Computed minimum direct gaps for crystals of three elements

For 14 crystals of three elements, we calculated the minimum direct gaps with HSE06, using VASP, and the results are collected in the table below. The crystal structures used here had been relaxed beforehand with a different method, PBE+D3(BJ). The mean atomic mass is included for reference and is obtained from the formula alone, not from the calculations.

| crystal | structure | minimum direct gap (eV) | mean atomic mass (u) |
|---|---|---|---|
| MgB2F8 | P-3m1 | 10.581 | 18.0 |
| SiGeN2 | P3m1 | 2.128 | 32.2 |
| CrWO6 | Pm | 3.815 | 41.5 |
| YCuS2 | Pnma | 2.196 | 54.1 |
| Mo4SeS7 | P3m1 | 1.828 | 57.3 |
| Zn2In2S5 | P-3m1 | 1.279 | 57.9 |
| SiPbN2 | P3m1 | 1.841 | 65.8 |
| InSbSe3 | R3m | 0.719 | 94.7 |
| HfSnSe4 | P-3m1 | 1.657 | 102.2 |
| HfPI | P3m1 | 2.707 | 112.1 |
| W2TeSe3 | P3m1 | 1.611 | 122.0 |
| Hg3TeS2 | C2 | 1.239 | 132.2 |
| W2Te3Se | P3m1 | 1.352 | 138.2 |
| Bi4Te3Se3 | Pm | 1.098 | 145.6 |

There is a broad tendency for the minimum direct gap to be smaller in crystals whose mean atomic mass is higher. The trend does not hold for HfPI and Mo4SeS7. Although the mean atomic mass of HfPI, 112.1 u, is higher than that of Mo4SeS7, 57.3 u, its minimum direct gap is larger, at 2.707 eV against 1.828 eV. The values of the minimum direct gap span from 0.719 eV, found for InSbSe3, to 10.581 eV, found for MgB2F8.